Worked example: density and volume per atom of crystals of three elements

All the values in the table below come from calculations, not measurements: revPBE+D3(BJ) in Quantum ESPRESSO 7.5 was used to work out the density and volume per atom of 18 crystals of three elements.

```
crystal	density (g/cm³)	volume per atom (Å³)
CdPbI4 (P3m1)	6.078	37.7
Rb3Ca2Cl7 (I4/mmm)	2.483	32.6
Hg2SeS (P3m1)	7.757	27.4
GaInAs2 (P3m1)	5.470	25.4
LiAlBr4 (P-4m2)	4.066	24.1
GaInP2 (P3m1)	4.563	22.4
BeHgS2 (R3m)	6.060	18.8
In4PN3 (P-43m)	6.161	17.9
Ca4SO3 (Pm-3m)	3.088	16.2
LaTlO3 (cubic perovskite)	8.255	15.7
LiBiO2 (P4mm)	7.624	13.5
GaInN2 (P3m1)	6.563	13.4
GaB3P4 (P-43m)	3.569	13.1
Ga3AsN4 (P3m1)	5.668	12.5
Al4PN3 (P-43m)	3.054	12.3
GaAlN2 (P3m1)	4.771	10.9
SiGeO4 (Cmmm)	5.261	8.7
B4PN3 (P-43m)	3.381	7.1
```

Sorting the table by volume per atom does not put the density into any recognisable order. A useful rule is that density equals the mean atomic mass divided by the volume per atom. For a mass in u and a volume in Å³, multiply by 1.6605 to obtain g/cm³. The volume per atom of Ga3AsN4 is 12.5 Å³, very close to the 12.3 Å³ of Al4PN3. Their density, on the other hand, is quite different, at 5.668 g/cm³ and 3.054 g/cm³.